Calculated minimum direct gap and formation energy for crystals that contain tungsten

In this example, GPAW and PBEsol were used to calculate the minimum direct gap and formation energy for 12 crystals that contain tungsten, and the results are collected in the table below. The mean atomic mass in the table is not a calculated result. It follows directly from the chemical formula.

| crystal | structure | minimum direct gap (eV) | formation energy (eV/atom) | mean atomic mass (u) |
|---|---|---|---|---|
| WPbO5 | I4mm | 0.80 | -1.37 | 67.29 |
| WBi2O6 | Cmce | 0.84 | -1.74 | 77.53 |
| HfWN2O2 | Pc | 1.15 | -1.82 | 70.39 |
| ZrWH2O6 | R-3 | 2.45 | -1.99 | 37.31 |
| W3MoO12 | P4 | 0.67 | -2.13 | 52.47 |
| WO3 | P6/mmm | 1.33 | -2.16 | 57.96 |
| WO3 | Imma | 0.64 | -2.16 | 57.96 |
| WO3 | P4/ncc | 0.98 | -2.19 | 57.96 |
| Mg6WSeO12 | R-3 | 3.01 | -2.28 | 30.03 |
| Mg6WSO12 | R-3 | 2.99 | -2.32 | 27.69 |
| Mg6WTeO12 | R-3 | 3.46 | -2.40 | 32.46 |
| La2WO6 | Ccce | 3.12 | -3.05 | 61.96 |

One trend stands out: when the minimum direct gap is larger, the formation energy is in most cases lower. Looking closely, HfWN2O2 and WO3 (Imma) do not fit the pattern. The minimum direct gap is 1.15 eV for HfWN2O2 and 0.64 eV for WO3 (Imma), while the formation energy is -1.82 eV/atom for HfWN2O2 and -2.16 eV/atom for WO3 (Imma), so the formation energy of HfWN2O2 is higher. Another counterexample comes from ZrWH2O6 and WO3 (P4/ncc). If you look at the minimum direct gap, ZrWH2O6 has the larger value (2.45 eV against 0.98 eV). Now look at the formation energy. Here ZrWH2O6 has -1.99 eV/atom and WO3 (P4/ncc) has -2.19 eV/atom, so the formation energy of ZrWH2O6 is higher than that of WO3 (P4/ncc).